Crystals that contain selenium: calculated effective electron masses

This table gives effective electron masses for 7 crystals that contain selenium. The values are not measured. They were calculated with HLE16, using VASP. All structures had first been relaxed with PBEsol. The properties were then calculated with another method. Only the mean atomic mass does not come from the calculations. It is computed from the formula.

| crystal | structure | electron mass (mₑ) | mean atomic mass (u) |
|---|---|---|---|
| Cu2SeC2SN2 | Pm | 2.01 | 36 |
| Ag2SeC2SN2 | Pm | 0.92 | 47 |
| Ge8TeSe2S5 | Cm | 0.37 | 64 |
| Au2SeC2SN2 | Pm | 1.23 | 70 |
| Li2HgSiTeSe3 | P1 | 0.26 | 76 |
| Li2HgSiTeSe3 | Cc | 0.21 | 76 |
| Ge4Te2SeS | Cm | 0.20 | 82 |

The effective electron mass is largest for Cu2SeC2SN2, at 2.01 mₑ, and smallest for Ge4Te2SeS, at 0.20 mₑ. The effective electron mass and the mean atomic mass tend to move in opposite directions: a larger effective electron mass usually goes with a lower mean atomic mass. The tendency does not hold for Au2SeC2SN2 and Ag2SeC2SN2. For Au2SeC2SN2, the effective electron mass is 1.23 mₑ and the mean atomic mass is 70 u. For Ag2SeC2SN2, they are 0.92 mₑ and 47 u. So Au2SeC2SN2 has the larger effective electron mass but the higher mean atomic mass.